Entries: 8 crystals of three elements. Columns: densities of states near the Fermi level, as calculated with PBE in CP2K 2026.2. Structures were relaxed beforehand with PBEsol. The atomic mass column is taken from the formula and was not calculated.

| crystal | DOS within 0.2 eV of the Fermi level (states/eV per atom) | mean atomic mass (u) |
|---|---|---|
| BaCd2S3 (Cmmm) | 0.087 | 76.4 |
| AlRe2B2 (Cmmm) | 0.305 | 84.2 |
| AgAuSn8 (C222) | 0.451 | 125.5 |
| Ta3V2C5 (Immm) | 0.439 | 70.5 |
| YRu2Si2 (I4/mmm) | 0.493 | 69.4 |
| CuSbS2 (Pmn2_1) | 0.103 | 62.4 |
| Cd2AsBr (P3m1) | 0.136 | 94.9 |
| HfSnS4 (P-4m2) | 0.103 | 70.9 |

YRu2Si2 has the highest density of states near the Fermi level (0.493 states/eV per atom), BaCd2S3 the lowest (0.087 states/eV per atom). Across these entries the mean atomic mass and the density of states near the Fermi level vary without a clear pattern between them. The mean atomic mass of Ta3V2C5 is 70.5 u, that of HfSnS4 is 70.9 u, nearly the same. The density of states near the Fermi level is 0.439 states/eV per atom for Ta3V2C5 but 0.103 states/eV per atom for HfSnS4. Mean density of states near the Fermi level: 0.098 states/eV per atom for the 3 crystals that contain sulfur, 0.365 states/eV per atom for the rest.